## A survey of point defects in crystals that contain tellurium: computed maximum shift of a host atom and defect formation energy

The following table reports calculated values of the maximum shift of a host atom and defect formation energy for 12 point defects in crystals that contain tellurium, obtained at the MACE-MPA-0+D3(BJ) level in MACE.

```json
[
  {"crystal": "MgCu2SnTe4", "crystal structure": "I-4", "defect": "Cu vacancy (site 1 of 2), cell of 31 atoms", "max. shift of a host atom (Å)": 0.16, "defect formation energy (eV)": 0.3},
  {"crystal": "Bi5SbTe5Se", "crystal structure": "P3m1", "defect": "Sb interstitial, cell of 37 atoms", "max. shift of a host atom (Å)": 1.83, "defect formation energy (eV)": 1.8},
  {"crystal": "WMoTe2S2", "crystal structure": "P3m1", "defect": "Te vacancy (next to 3 W), cell of 23 atoms", "max. shift of a host atom (Å)": 0.14, "defect formation energy (eV)": 1.6},
  {"crystal": "Sb4Te5Se", "crystal structure": "Pm", "defect": "Se-on-Sb antisite (site 2 of 4), cell of 30 atoms", "max. shift of a host atom (Å)": 0.20, "defect formation energy (eV)": 0.8},
  {"crystal": "Al2TeSe", "crystal structure": "–", "defect": "Se-on-Te antisite, sheet, cell of 36 atoms", "max. shift of a host atom (Å)": 0.09, "defect formation energy (eV)": -0.9},
  {"crystal": "Ga2In2Te5S", "crystal structure": "Cm", "defect": "S-on-Te antisite (next to 1 Ga and 2 In), cell of 30 atoms", "max. shift of a host atom (Å)": 0.19, "defect formation energy (eV)": -0.7},
  {"crystal": "W2TeSe2S", "crystal structure": "P3m1", "defect": "Te vacancy, cell of 23 atoms", "max. shift of a host atom (Å)": 0.20, "defect formation energy (eV)": 1.3},
  {"crystal": "Sb2Te2Se", "crystal structure": "R3m", "defect": "Te vacancy (3-fold site), cell of 34 atoms", "max. shift of a host atom (Å)": 0.15, "defect formation energy (eV)": 1.3},
  {"crystal": "Mo2Te2SeS", "crystal structure": "P3m1", "defect": "Te-on-S antisite, cell of 24 atoms", "max. shift of a host atom (Å)": 0.13, "defect formation energy (eV)": 0.9},
  {"crystal": "Mo4Te3SeS4", "crystal structure": "Cm", "defect": "Te-on-S antisite (site 2 of 4), cell of 24 atoms", "max. shift of a host atom (Å)": 0.16, "defect formation energy (eV)": 1.2},
  {"crystal": "InSbTe2Se", "crystal structure": "R3m", "defect": "Te vacancy (site 2 of 4), cell of 29 atoms", "max. shift of a host atom (Å)": 0.15, "defect formation energy (eV)": 1.1},
  {"crystal": "Te", "crystal structure": "C2", "defect": "Te vacancy (site 1 of 2), −2% biaxial strain in the (11-20) plane, cell of 23 atoms", "max. shift of a host atom (Å)": 0.19, "defect formation energy (eV)": 0.6}
]
```

The maximum shifts of a host atom do not follow the defect formation energies in any recognisable way across these crystals. At one end of the range of defect formation energies stands the Sb interstitial in Bi5SbTe5Se with 1.8 eV, at the other the Se-on-Te antisite in Al2TeSe with −0.9 eV. Only neutral defects are considered, and their energies are stated for atoms exchanged with the pure elements.